VASP 6.6.1 calculations at the PBE+U level gave the net spin moment per atom, formation energy and volume per atom of the 20 crystals of three elements listed here. Mean atomic mass comes from the formula, not from the calculations.

```json
[
  {"crystal": "Eu3RhB4 (Immm)", "mean atomic mass (u)": 75.3, "net moment per atom (μB)": 2.70, "formation energy (eV/atom)": -0.07, "volume per atom (Å³)": 19.34},
  {"crystal": "Eu4ZrZn15 (R-3m)", "mean atomic mass (u)": 84.0, "net moment per atom (μB)": 1.48, "formation energy (eV/atom)": -0.10, "volume per atom (Å³)": 21.23},
  {"crystal": "Gd2Tl3Au6 (R-3c)", "mean atomic mass (u)": 191.8, "net moment per atom (μB)": 1.33, "formation energy (eV/atom)": -0.29, "volume per atom (Å³)": 23.84},
  {"crystal": "Eu2AlSi (C2/c)", "mean atomic mass (u)": 89.7, "net moment per atom (μB)": 3.51, "formation energy (eV/atom)": -0.35, "volume per atom (Å³)": 27.56},
  {"crystal": "GdCoSn (Pnma)", "mean atomic mass (u)": 111.6, "net moment per atom (μB)": 2.38, "formation energy (eV/atom)": -0.44, "volume per atom (Å³)": 20.60},
  {"crystal": "LiEuSn (P6_3mc)", "mean atomic mass (u)": 92.5, "net moment per atom (μB)": 2.43, "formation energy (eV/atom)": -0.51, "volume per atom (Å³)": 27.80},
  {"crystal": "NiIrO4 (Cmmm)", "mean atomic mass (u)": 52.5, "net moment per atom (μB)": 0.26, "formation energy (eV/atom)": -1.19, "volume per atom (Å³)": 10.81},
  {"crystal": "Ni3PO7 (R3m)", "mean atomic mass (u)": 29.0, "net moment per atom (μB)": 0.00, "formation energy (eV/atom)": -1.40, "volume per atom (Å³)": 11.69},
  {"crystal": "Cs4Co2O5 (C2/c)", "mean atomic mass (u)": 66.3, "net moment per atom (μB)": 0.00, "formation energy (eV/atom)": -1.50, "volume per atom (Å³)": 23.06},
  {"crystal": "Cr2S2O9 (Fdd2)", "mean atomic mass (u)": 24.0, "net moment per atom (μB)": 0.15, "formation energy (eV/atom)": -1.55, "volume per atom (Å³)": 13.68},
  {"crystal": "Mn2Te3O9 (P6_3/m)", "mean atomic mass (u)": 45.5, "net moment per atom (μB)": 0.57, "formation energy (eV/atom)": -1.60, "volume per atom (Å³)": 16.97},
  {"crystal": "Mn2Pb4O7 (Cmce)", "mean atomic mass (u)": 80.8, "net moment per atom (μB)": 0.61, "formation energy (eV/atom)": -1.61, "volume per atom (Å³)": 16.27},
  {"crystal": "FeAg2F5 (I4_1/amd)", "mean atomic mass (u)": 45.8, "net moment per atom (μB)": 0.62, "formation energy (eV/atom)": -1.85, "volume per atom (Å³)": 19.04},
  {"crystal": "VMoO5 (P4/n)", "mean atomic mass (u)": 32.4, "net moment per atom (μB)": 0.00, "formation energy (eV/atom)": -2.20, "volume per atom (Å³)": 14.98},
  {"crystal": "Cr2WO6 (P4_2/mnm)", "mean atomic mass (u)": 42.6, "net moment per atom (μB)": 0.67, "formation energy (eV/atom)": -2.31, "volume per atom (Å³)": 10.97},
  {"crystal": "MnCuF5 (P2_1/c)", "mean atomic mass (u)": 30.5, "net moment per atom (μB)": 0.00, "formation energy (eV/atom)": -2.32, "volume per atom (Å³)": 13.02},
  {"crystal": "K2V9O19 (C2/m)", "mean atomic mass (u)": 28.0, "net moment per atom (μB)": 0.30, "formation energy (eV/atom)": -2.36, "volume per atom (Å³)": 12.18},
  {"crystal": "Sr3MnO5 (I4/mcm)", "mean atomic mass (u)": 44.2, "net moment per atom (μB)": 0.00, "formation energy (eV/atom)": -2.68, "volume per atom (Å³)": 15.31},
  {"crystal": "LuNiF6 (P4_2/mcm)", "mean atomic mass (u)": 43.5, "net moment per atom (μB)": 0.38, "formation energy (eV/atom)": -3.12, "volume per atom (Å³)": 11.71},
  {"crystal": "K3VF7 (P4/mbm)", "mean atomic mass (u)": 27.4, "net moment per atom (μB)": 0.09, "formation energy (eV/atom)": -3.12, "volume per atom (Å³)": 16.93}
]
```

Averaged over the 4 crystals that contain europium, the net spin moment per atom is 2.53 μB. The remaining crystals average 0.46 μB. As a rule, a higher mean atomic mass goes with a larger net spin moment per atom in this table. Cs4Co2O5 runs against this: its mean atomic mass is higher than that of Cr2WO6 (66.3 u against 42.6 u), but its net spin moment per atom is smaller (0.00 μB against 0.67 μB). Sr3MnO5 and K2V9O19 also deviate. The mean atomic mass of Sr3MnO5 is higher (44.2 u against 28.0 u), but its net spin moment per atom, 0.00 μB, is smaller than the 0.30 μB of K2V9O19.